**Calculated density and volume per atom of crystals that contain titanium**

The table below lists the density and volume per atom of 10 crystals that contain titanium, calculated with PBE in the unnamed code. The mean atomic mass listed in the table is not a calculated result. It follows directly from the chemical formula.

\begin{tabular}{lrrrr}
\hline
crystal & structure & mean atomic mass (u) & density (g/cm³) & volume per atom (Å³) \\
\hline
TiH4 & Fm-3m & 10.4 & 2.0 & 8.67 \\
TiC & P1 & 29.9 & 4.5 & 10.94 \\
TiCo & P4/mmm & 53.4 & 6.8 & 13.12 \\
Hf3TiO3 & P4mm & 90.2 & 11.1 & 13.47 \\
Ti3NiSi4 & P4mm & 39.3 & 4.6 & 14.20 \\
Ti4RuC & P4/nmm & 50.8 & 5.9 & 14.20 \\
TiOs3 & Fm-3m & 154.6 & 17.3 & 14.82 \\
Ti3Al3Cu2 & P6\_3/mcm & 44.0 & 4.8 & 15.23 \\
TiAl5 & P3m1 & 30.5 & 3.0 & 16.60 \\
TiMoSe4 & P6/mmm & 76.6 & 4.0 & 31.47 \\
\hline
\end{tabular}

Crystals with a higher density tend to have a higher mean atomic mass as well. Ti3Al3Cu2 and TiMoSe4 run against this tendency. Ti3Al3Cu2 has the higher density of the two (4.8 g/cm³ against 4.0 g/cm³), yet its mean atomic mass is lower (44.0 u against 76.6 u).

The volume per atom of TiMoSe4 is 31.47 Å³, whereas that of Ti3Al3Cu2 is 15.23 Å³. This difference accounts for TiMoSe4 being the less dense crystal, even though its atoms are heavier. TiOs3 shows the highest density, 17.3 g/cm³, whereas TiH4 shows the lowest, 2.0 g/cm³.